Calculated surface energy, work function and density of states near the Fermi level for films that contain nitrogen

This table lists the surface energy, work function and density of states near the Fermi level of 10 films that contain nitrogen, as calculated with PBE in Quantum ESPRESSO 7.5.

```
crystal,crystal structure,film,surface energy (J/m²),work function (eV),DOS within 0.2 eV of the Fermi level (states/eV per atom)
Ti2NbN3(100),C2/m,12.9 Å,1.20,2.9,0.45
ZrTiN2(100),C2/m,13.3 Å,1.25,2.6,0.38
HfTi3N4(110),P4/mmm,4.3 Å,1.32,2.8,0.57
HfTi2CN2(110),I4/mmm,4.4 Å,1.40,2.7,0.49
HfNbCN(110),P4/mmm,4.5 Å,1.52,2.9,0.45
Ti4CN(100),C2/m,8.9 Å,2.00,3.8,0.87
TaNb2N3(10-10),P-62m,8.9 Å,2.54,4.0,0.38
HfN(110),rock salt,14.5 Å,2.59,3.7,0.39
Ta2N(10-10),CdI2 type,10.8 Å,3.01,4.0,0.61
TaVN2(100),Imm2,7.2 Å,3.05,4.3,0.70
```

With 3.05 J/m², TaVN2(100) has the highest surface energy listed, while Ti2NbN3(100) has the lowest at 1.20 J/m². Surface energy and work function tend to rise together here: a larger work function mostly comes with a higher surface energy. One exception is Ti2NbN3(100): its work function is larger than that of HfTi2CN2(110) (2.9 eV against 2.7 eV), yet its surface energy is lower (1.20 J/m² against 1.40 J/m²). Averaged over the 3 crystals that contain tantalum, the surface energy is 2.87 J/m². For the rest it is 1.61 J/m².